# Crystals that contain boron, minimum direct gaps

The following 14 crystals that contain boron are listed with their minimum direct gaps, as calculated in VASP with r2SCAN. Structures: relaxed with PBE prior to these calculations. Unlike the other values, the mean atomic mass is not computed. It is derived from the formula.

\begin{tabular}{lrr}
\hline
crystal & minimum direct gap (eV) & mean atomic mass (u) \\
\hline
B3AsN2 (Imm2) & 0.259 & 23 \\
B4As3N (Pmm2) & 0.306 & 35 \\
InB3N4 (P-6m2) & 0.374 & 25 \\
GaB5P6 (Cm) & 0.630 & 26 \\
B4P3N (P-43m) & 0.771 & 19 \\
Li3AgB4C4 (P2/m) & 0.958 & 18 \\
MgCdB4C4 (P2/m) & 1.246 & 23 \\
Sc2InBN4 (P2/m) & 1.615 & 34 \\
Ba2HgB2O6 (R-3m) & 1.949 & 54 \\
Al2InBN4 (Pm) & 2.638 & 29 \\
Al3BN4 (P3m1) & 4.689 & 18 \\
Mg2B2O5 (P-1) & 5.883 & 17 \\
LuBO3 (R-3c) & 5.971 & 47 \\
NaBF4 (Cmcm) & 8.977 & 18 \\
\hline
\end{tabular}

NaBF4 has the largest minimum direct gap in the table (8.977 eV), B3AsN2 the smallest (0.259 eV). For these crystals, mean atomic mass and minimum direct gap are not related in any evident way. Of the crystals listed, 3 contain oxygen. Their mean minimum direct gap is 4.601 eV, against 2.042 eV for the others.